The table lists the work function, density of states near the Fermi level and maximum atomic spin moment of 6 films with (111) faces, calculated with LDA in CP2K 2026.2. The calculations start from structures that had already been relaxed with PBEsol.

```
crystal	crystal structure	film	work function (eV)	DOS within 0.2 eV of the Fermi level (states/eV per atom)	max. spin moment of an atom (μB)
Fe3Ge(111)	Cu3Au type	8.3 Å	4.57	0.716	2.43
Co(111)	fcc	12.0 Å	4.94	0.928	1.72
AlFe3(111)	Cu3Au type	4.2 Å	4.87	1.106	2.55
MnNi3(111)	Cu3Au type	8.1 Å	4.93	1.122	3.82
Fe3Ni(111)	Cu3Au type	6.0 Å	4.83	1.193	2.80
FeNi3(111)	Cu3Au type	4.0 Å	5.14	1.220	3.01
```

- On the whole, the density of states near the Fermi level and the maximum atomic spin moment rise together: where the density of states near the Fermi level is higher, the maximum atomic spin moment is mostly larger too.
- Co(111) and Fe3Ge(111) go against this tendency. The density of states near the Fermi level of Co(111) is higher (0.928 states/eV per atom against 0.716 states/eV per atom), while its maximum atomic spin moment is smaller: 1.72 μB against 2.43 μB.
- For AlFe3(111) the density of states near the Fermi level is 1.106 states/eV per atom and for MnNi3(111) it is 1.122 states/eV per atom, almost the same. Their maximum atomic spin moment, at 2.55 μB and 3.82 μB, is clearly different.
- Among these crystals, the maximum atomic spin moment is largest for MnNi3(111) and smallest for Co(111), at 3.82 μB and 1.72 μB respectively.
- Grouping the table shows a mean maximum atomic spin moment of 3.21 μB among the 3 crystals that contain nickel and of 2.23 μB among the remainder.